Fermi velocity and net spin moment per atom in a set of crystals that contain silicon

We calculated the Fermi velocity and net spin moment per atom of 9 crystals that contain silicon with PBEsol, using FLEUR, and the results are collected in the table. The geometry of each crystal comes from an earlier relaxation with PBE.

| crystal | mean Fermi velocity (×10⁵ m/s) | net moment per atom (μB) |
|---|---|---|
| CoMoSi (half-Heusler) | 1.8 | 0.0 |
| MnPtSi (half-Heusler) | 5.0 | 1.0 |
| CrSi2 (fluorite) | 4.5 | 0.9 |
| MnHgSi (half-Heusler) | 5.2 | 1.5 |
| MnSi (P6_3/mmc) | 3.3 | 1.2 |
| CoNiSi2 (Pmm2) | 3.6 | 0.1 |
| CoSi (Pmmn) | 2.7 | 0.2 |
| MnSi (zinc blende) | 4.7 | 1.3 |
| MnCo2Si (Heusler) | 5.1 | 1.2 |

If we compare the Fermi velocity with the net spin moment per atom, we find that the two rise together for the most part. The tendency does not always hold. For CrSi2 the Fermi velocity is 4.5 ×10⁵ m/s, for MnSi (P6_3/mmc) it is 3.3 ×10⁵ m/s. The net spin moment per atom of CrSi2 is 0.9 μB, which is smaller than the 1.2 μB of MnSi (P6_3/mmc). Grouping by whether they contain manganese, we find a mean net spin moment per atom of 1.2 μB for the 5 that do and 0.3 μB for those that do not.